Calculated lattice parameter b, lattice parameter a, density of states near the Fermi level and formation energy for crystals of space group Pm that contain ruthenium

The table below lists the lattice parameter b, lattice parameter a, density of states near the Fermi level and formation energy of 12 crystals of space group Pm that contain ruthenium. All values were calculated with PBE in CP2K.

```
crystal       b (Å)  a (Å)  DOS within 0.2 eV of the Fermi level (states/eV per atom)  formation energy (eV/atom)
TiCo3Ru3Mo   4.2456   5.29                                                        1.2                     -0.1050
TaCo3Ru3Mo   4.2735   5.34                                                        0.9                     -0.0998
Co3Ru3WMo    4.2404   5.32                                                        0.7                     -0.0334
Al4NiPtRu2   2.8948   6.21                                                        0.6                     -0.4270
PtRu3Si3Ge   3.1008   5.78                                                        0.5                     -0.5073
PdRu3SiGe3   3.1354   5.91                                                        0.5                     -0.3130
PdRu3Si2Ge2  3.1001   5.83                                                        0.4                     -0.4084
Ni2IrRuSi4   3.0662   5.49                                                        0.4                     -0.5353
NiPd2RuGe4   3.3529   5.81                                                        0.4                     -0.2988
NiPd2RuSi4   3.1797   5.65                                                        0.3                     -0.5316
Ni3RuSi2Ge2  3.1639   5.56                                                        0.3                     -0.3799
Pt3RuSi2Ge2  3.6311   5.60                                                        0.2                     -0.5399
```

Among these crystals the lattice parameter a is largest for Al4NiPtRu2 and smallest for TiCo3Ru3Mo, with values of 6.21 Å and 5.29 Å. As a rule, crystals with a larger lattice parameter a have a smaller lattice parameter b, though the tendency is not strict. Compare NiPd2RuGe4 with Ni2IrRuSi4: the lattice parameter a of NiPd2RuGe4 is larger (5.81 Å against 5.49 Å), while its lattice parameter b is larger (3.3529 Å against 3.0662 Å). This runs against the tendency.